**Density of states near the Fermi level, change in volume per atom and substitution energy of point defects in crystals that contain nitrogen: calculated values**

Using the unnamed code with r2SCAN, I calculated the density of states near the Fermi level, change in volume per atom and substitution energy of 11 point defects in crystals that contain nitrogen, and these are the values.

```
crystal,crystal structure,defect,DOS within 0.4 eV of the Fermi level (states/eV per atom),change in volume (%),substitution energy (eV)
HfTiNbN3,Imm2,"P-doped, cell of 30 atoms",0.370,3.75,3.40
Nb4CN2,I-4m2,"P-doped, cell of 35 atoms",0.451,2.68,2.88
Nb4WCN4,P3m1,"S-doped, cell of 40 atoms",0.163,1.84,-0.15
TiN,rock salt,"Pt-doped, cell of 54 atoms",0.455,1.03,8.07
Hf4TiC2N3,R3m,"Zr-doped, cell of 30 atoms",0.246,0.34,0.20
HfTi4N5,R-3m,"Zr-doped, cell of 40 atoms",0.388,0.16,0.03
Zr8CN7,C2/m,"O-doped, cell of 32 atoms",0.295,0.07,-1.61
Zr3InN2,P6_3/mmc,"O-doped, cell of 36 atoms",0.427,-0.07,-1.54
In2AsN,R3m,"O-doped, −2% biaxial strain in the (0001) plane, cell of 28 atoms",0.181,-0.13,-2.30
Zr3CN,R-3,"Sc-doped, cell of 30 atoms",0.584,-0.20,0.25
WN,WC type,"Al-doped, cell of 36 atoms",0.472,-0.70,-1.99
```

In general, where the substitution energy is higher, the change in volume per atom tends to be larger too. This does not hold for Sc-doped Zr3CN and S-doped Nb4WCN4. With 0.25 eV against −0.15 eV, Sc-doped Zr3CN has the higher substitution energy, yet its change in volume per atom is smaller: −0.20 % against 1.84 %. For the 3 crystals that contain niobium, the change in volume per atom averages 2.76 %, while the others average 0.06 %. The defects are neutral, and their energies refer to atoms exchanged with the pure elements.